# Calculated band gaps of crystals of four elements

Listed here are 15 crystals of four elements together with their band gaps, as calculated in SIESTA 5.4.2 at the PBEsol+U level. These calculations start from structures that had already been relaxed with PBEsol. The mean atomic mass is not a calculated result but follows directly from the formula.

| crystal | mean atomic mass (u) | band gap (eV) |
|---|---|---|
| Sr2ZrHfO6 (I4/m) | 54.09 | 3.80 |
| Zr4Zn3SnO12 (Im-3) | 43.59 | 3.46 |
| Sr2ZrTiO6 (P4mm) | 41.03 | 2.72 |
| Ba2HfTiO6 (P4mm) | 59.70 | 2.71 |
| Ba2HfTiO6 (Pmm2) | 59.70 | 2.61 |
| HfTiPb2O6 (Imm2) | 73.68 | 2.60 |
| SrY2TiO6 (R32) | 40.93 | 2.30 |
| TiSnPb2O6 (P4/mmm) | 67.70 | 2.11 |
| Na2SbNO6 (R32) | 27.77 | 1.88 |
| Na3LiCu4O4 (Imm2) | 32.84 | 1.71 |
| ScGaCu2O4 (C2/m) | 38.22 | 1.55 |
| HfTiSn2O6 (Pmm2) | 55.98 | 1.39 |
| HfTiGe2O6 (P4/mmm) | 46.76 | 1.14 |
| ScIn2Cu3O6 (C2/m) | 46.77 | 1.01 |
| TaZn2AlO6 (Fm-3m) | 43.47 | 0.00 |

Within this set, the band gap and the mean atomic mass vary largely independently of each other. Sr2ZrHfO6 has the largest band gap in the table, at 3.80 eV, while TaZn2AlO6 has the smallest, at 0.00 eV. The 3 crystals that contain zirconium have a mean band gap of 3.33 eV. For the remainder the mean is 1.75 eV. With nearly identical band gap (2.72 eV for Sr2ZrTiO6, 2.71 eV for Ba2HfTiO6 (P4mm)), the two crystals still show a clear difference in mean atomic mass: 41.03 u and 59.70 u respectively.